**Overview of the calculated effective hole mass and band gap of crystals that contain zinc**

For 13 crystals that contain zinc, the effective hole mass and band gap were calculated with PBE+D3(BJ) using VASP, and the results are given in the table. Prior to these calculations, the structures were relaxed with PBEsol. No calculation is required for the mean atomic mass, which is determined by the formula.

```
crystal            mean atomic mass (u)  hole mass (mₑ)  band gap (eV)
MgZnSi2O6 (R3)                     24.2             2.2            4.6
ZnHgS2O8 (Pm)                      38.2             1.7            2.3
Mg3Zn2CdO6 (P3m1)                  34.3             1.1            1.6
MgZnO2 (Cm)                        30.4             0.9            2.0
MgZn2CdO4 (R3m)                    41.4             0.6            0.6
MgZn2CdS4 (P3m1)                   49.5             0.5            1.9
Zn5CdSe2S4 (Cm)                    60.5             0.4            1.5
MgZn3TeS3 (P3m1)                   55.5             0.3            0.4
Zn4TeSeS2 (P3m1)                   66.5             0.3            0.4
Zn5Se4S (R3m)                      67.5             0.3            1.4
Zn4Te3S (Cc)                       84.5             0.2            1.0
Zn3Hg2SeS4 (R3m)                   80.5             0.2            0.6
ZnIn2Te4 (I-4)                    115.1             0.2            0.9
```

The 5 crystals that contain oxygen have a mean effective hole mass of 1.3 mₑ, compared with 0.3 mₑ for the remaining crystals. Crystals with a larger effective hole mass tend to have a lower mean atomic mass. An exception to this tendency is provided by ZnHgS2O8 and MgZnO2: ZnHgS2O8 has the larger effective hole mass of the two (1.7 mₑ against 0.9 mₑ), yet its mean atomic mass (38.2 u) is higher than that of MgZnO2 (30.4 u). With PBE+D3(BJ), band gaps are in general underestimated relative to measured values.